Work function and maximum atomic spin moment of films with (111) faces that contain iron

For 13 films with (111) faces that contain iron, the work function and maximum atomic spin moment were obtained from PBE calculations in VASP and are collected in the following table.

```
crystal         crystal structure                    film  work function (eV)  max. spin moment of an atom (μB)
Mn3Fe3Pt2(111)                  –  9 Å, Mn at the surface                 4.6                             3.511
Mn3Ga2Fe3(111)                  –  8 Å, Mn at the surface                 4.4                             3.272
Fe2Ni3Pd3(111)                  –  8 Å, Pd at the surface                 5.1                             3.041
Fe2Ni3Pt3(111)                  –  8 Å, Pt at the surface                 5.4                             2.961
AlFeCu6(111)                    –  8 Å, Fe at the surface                 4.8                             2.949
Fe3Pt(111)             Cu3Au type                   4.3 Å                 4.8                             2.899
Fe3Cu3Pt2(111)                  –  9 Å, Cu at the surface                 4.7                             2.849
Fe3Pd(111)             Cu3Au type                   8.6 Å                 4.7                             2.841
Fe(111)                       bcc                   9.8 Å                 3.9                             2.833
Fe2Co3Ni3(111)                  –  8 Å, Co at the surface                 5.0                             2.817
Fe4Ag(111)                      –  8 Å, Ag at the surface                 4.2                             2.621
Ga2Fe3Ni3(111)                  –  8 Å, Ni at the surface                 4.7                             2.464
Fe3Ge(111)             Cu3Au type                   4.2 Å                 4.7                             2.369
```

Among the crystals considered, Mn3Fe3Pt2(111) has the largest maximum atomic spin moment, at 3.511 μB, while the smallest maximum atomic spin moment, 2.369 μB, is obtained for Fe3Ge(111). No clear relation between the maximum atomic spin moment and the work function is apparent in this table. Nearly the same maximum atomic spin moment is calculated for Fe(111) (2.833 μB) and Fe2Co3Ni3(111) (2.817 μB), while the values of the work function, 3.9 eV and 5.0 eV, are clearly different.